Each row of the table is one of 17 films that contain silicon. The columns give the mean nearest-neighbour distance and surface energy. These are results of SevenNet-0 calculations in SevenNet 0.13.0.

| crystal | crystal structure | film | mean nearest-neighbour distance (Å) | surface energy (J/m²) |
|---|---|---|---|---|
| Pt2SiGe(010) | P2_1/m | 5.5 Å | 2.41 | 0.9 |
| HfSi4C5(100) | I-4 | 7.1 Å | 1.87 | 3.4 |
| TiSi2(001) | Fddd | 6.4 Å | 2.55 | 1.3 |
| Ta2WSi6(001) | C222 | 13.0 Å | 2.55 | 1.6 |
| NiSi(001) | P2_13 | 11.3 Å | 2.32 | 0.6 |
| Fe2SiGe(001) | P2_1 | 9.2 Å | 2.32 | 1.6 |
| NiPtSi(100) | I-4m2 | 7.8 Å | 2.36 | 1.4 |
| NiPdSi2(010) | Pmn2_1 | 16.1 Å | 2.38 | 1.1 |
| HfCoNiSi2(100) | I-4m2 | 5.5 Å | 2.35 | 2.0 |
| W3Si4Ge2(100) | Fmm2 | 9.2 Å | 2.54 | 1.0 |
| LaNi2Si2(100) | I4/mmm | 8.2 Å | 2.41 | 1.1 |
| NiPtSiGe(100) | Pmn2_1 | 7.1 Å | 2.35 | 1.0 |
| Sc2AlSi2(100) | P4/mbm | 16.4 Å | 2.57 | 1.4 |
| NiPdSiGe(110) | Pmm2 | 7.0 Å | 2.44 | 0.5 |
| ZrNiSi2(100) | Pmn2_1 | 5.8 Å | 2.45 | 1.2 |
| CoCuSi2(100) | Pmn2_1 | 6.8 Å | 2.26 | 1.2 |
| Si2P2S(010) | Cmc2_1 | 12.5 Å | 2.18 | 0.5 |

The largest mean nearest-neighbour distance in the table belongs to Sc2AlSi2(100), at 2.57 Å. The smallest belongs to HfSi4C5(100), at 1.87 Å. Sort the crystals by mean nearest-neighbour distance. The surface energy then follows no clear trend.